For this report I calculated the minimum direct gaps of 13 crystals that contain sulfur, using r2SCAN in GPAW, and the results are gathered in the table below. It should be said that the mean atomic mass is taken from the formula and is not an output of the calculations.

```
crystal            minimum direct gap (eV)  mean atomic mass (u)
Pb2Sb2Te3S2 (Cm)                     0.452                122.76
ZnHgTeS (R3m)                        0.187                106.41
Cd3Hg3SeS5 (P3m1)                    0.416                 98.19
Cd3HgSe2S2 (Pmm2)                    0.741                 94.99
MgHg3S4 (Pm)                         0.692                 94.29
Zn3HgSe2S2 (P3m1)                    1.213                 77.35
In2Cu2SeS3 (C2)                      0.280                 66.49
Hf2Ti2SeS7 (Cm)                      0.324                 63.01
GaInS3 (R3c)                         0.944                 56.14
CoAsS (P2_13)                        1.452                 55.30
Ca2SO (P4/mmm)                       2.787                 32.05
MgS (zinc blende)                    4.142                 28.18
KCSN (Pbcm)                          4.521                 24.29
```

In most cases a larger minimum direct gap goes with a lower mean atomic mass. Cd3HgSe2S2 and Hf2Ti2SeS7 are a case where the tendency fails, since Cd3HgSe2S2 has the larger minimum direct gap (0.741 eV compared with 0.324 eV) but a mean atomic mass that is higher (94.99 u compared with 63.01 u).